# Table of lattice parameter b and refractive index at 193 nm for crystals of space group Amm2

Each of the 8 crystals of space group Amm2 in the table was calculated with HSE06 in VASP 6.6.1, and the rows give the resulting lattice parameter b and refractive index at 193 nm.

```
crystal       b (Å)  refractive index at 193 nm
TlSbF8         6.43                        1.66
VTlF8          6.26                        1.83
NbTlF8         6.51                        1.87
Ba3SnO4        7.94                        2.00
Ba3PbO4        7.89                        2.01
Ba3CdO4        7.84                        2.07
ScB3N4         7.07                        2.47
Mg4GaInAg2S8   8.16                        2.57
```

As a rule, where the refractive index at 193 nm is higher, the lattice parameter b is larger too. The tendency does not hold for ScB3N4 compared with Ba3SnO4. With 2.47 its refractive index at 193 nm is higher than the 2.00 of Ba3SnO4, while its lattice parameter b of 7.07 Å is smaller than 7.94 Å. The 3 crystals that contain fluorine have a mean refractive index at 193 nm of 1.79, the others one of 2.22. No crystal here exceeds Mg4GaInAg2S8 in refractive index at 193 nm, which reaches 2.57, and none falls below TlSbF8, which comes to 1.66.